The table lists minimum direct gap and volume per atom for 9 crystals of space group Cmcm, calculated with rev-vdW-DF2 in VASP.

```
crystal   minimum direct gap (eV)  volume per atom (Å³)
KI                          3.637                40.715
AgBiSCl2                    1.055                23.929
AgCl                        1.865                20.041
Pb3SO6                      2.673                18.105
Sb2O3                       1.443                17.123
AuC2N3                      2.189                13.967
AlIn2N3                     0.555                13.422
AlGa2N3                     1.800                10.893
GaB2N3                      2.588                10.010
```

For these crystals, the minimum direct gap and the volume per atom show no evident connection. Of all entries, KI has the largest minimum direct gap (3.637 eV) and AlIn2N3 the smallest minimum direct gap (0.555 eV).